This table gives the density, formation energy and mean nearest-neighbour distance for 9 crystals of space group Pm. The values come from calculations with r2SCAN+D3(BJ), done in VASP.

```
crystal,density (g/cm³),formation energy (eV/atom),mean nearest-neighbour distance (Å)
W2As2IBr,9.0,0.0817,2.60
Sn4Te3SeS4,5.2,-0.1786,2.56
Hg4Se3S,8.3,-0.2100,2.46
Ga2In2Sb3As,5.6,-0.2298,2.60
TiSnTe2Se2,5.8,-0.6320,2.66
Nb2W2SeS7,6.2,-1.0744,2.43
Ti2WMoS8,4.8,-1.1998,2.41
ZrTiSe3S3,4.6,-1.2213,2.38
ZrHfMo2S8,5.0,-1.2640,2.48
```

The formation energy of W2As2IBr is 0.0817 eV/atom, the highest in the table. The formation energy of ZrHfMo2S8 is −1.2640 eV/atom, the lowest. Crystals with a higher density mostly have a higher formation energy as well. There are exceptions. The tendency fails for Nb2W2SeS7 and Sn4Te3SeS4. Of the two, Nb2W2SeS7 has the higher density, with 6.2 g/cm³ against 5.2 g/cm³. But the formation energy of Nb2W2SeS7 is lower: −1.0744 eV/atom against −0.1786 eV/atom. The mean formation energy is −0.8580 eV/atom for the 6 crystals that contain sulfur. It is −0.2600 eV/atom for the remaining crystals.

A calculated crystal is not necessarily one that can be made. These calculations do not decide this. Some of the crystals here are known only on paper.